Bulk modulus, density of states near the Fermi level and volume per atom of crystals that contain strontium from calculation

For this numerical experiment the bulk modulus, density of states near the Fermi level and volume per atom of 7 crystals that contain strontium were calculated with AM05, using SIESTA 5.4.2, and the results are collected in the following table.

\begin{tabular}{lrrr}
\hline
crystal & bulk modulus (GPa) & DOS within 0.2 eV of the Fermi level (states/eV per atom) & volume per atom (Å³) \\
\hline
SrPd2 (cubic Laves) & 97 & 0.44 & 19.48 \\
SrHg (CsCl type) & 46 & 0.55 & 29.00 \\
SrCd (CsCl type) & 30 & 0.65 & 31.48 \\
SrTl (CsCl type) & 28 & 0.56 & 33.29 \\
SrLa (WC type) & 22 & 1.62 & 41.96 \\
SrLa (R-3m) & 22 & 1.68 & 42.08 \\
SrMg (CsCl type) & 21 & 0.82 & 35.25 \\
\hline
\end{tabular}

Of all the crystals listed, SrPd2 shows the highest bulk modulus (97 GPa) and SrMg the lowest (21 GPa). On the whole, the bulk modulus is lower where the volume per atom is larger, even if not every pair of crystals follows this pattern. An exception to the trend appears when SrLa (R-3m) is compared with SrMg. The volume per atom of SrLa (R-3m), 42.08 Å³, is larger than that of SrMg, 35.25 Å³, and still its bulk modulus is higher, 22 GPa against 21 GPa.